### Computed minimum direct gap, ionisation energy and electron affinity of films that contain nitrogen

We calculated minimum direct gap, ionisation energy and electron affinity for 7 films that contain nitrogen. The method was HSE06@PBE, and the program was GPAW. The geometries used here were relaxed with PBE first.

```
crystal	crystal structure	film	minimum direct gap (eV)	ionisation energy (eV)	electron affinity (eV)
TaNO(001)	P2_1/c	10.3 Å	3.170	7.67	4.54
GaAlN2(100)	Pca2_1	5.5 Å	3.558	6.49	3.15
MgSiN2(010)	Pna2_1	13.0 Å	4.473	6.42	2.17
ZnSiN2(11-20)	P3m1	10.7 Å	2.364	6.06	3.70
AlBN2(11-20)	P3m1	5.7 Å	3.526	5.94	2.41
CaCN2(11-20)	R-3m	5.6 Å	3.773	4.92	1.42
YN(001)	rock salt	4.9 Å	1.809	3.66	1.85
```

Crystals with a larger electron affinity mostly have a higher ionisation energy as well. One exception involves ZnSiN2(11-20) and GaAlN2(100). Of the two, ZnSiN2(11-20) has the larger electron affinity, 3.70 eV to 3.15 eV. Its ionisation energy, at 6.06 eV, is lower than the 6.49 eV of GaAlN2(100). For the ionisation energy, YN(001) marks the low end of the table and TaNO(001) the high end.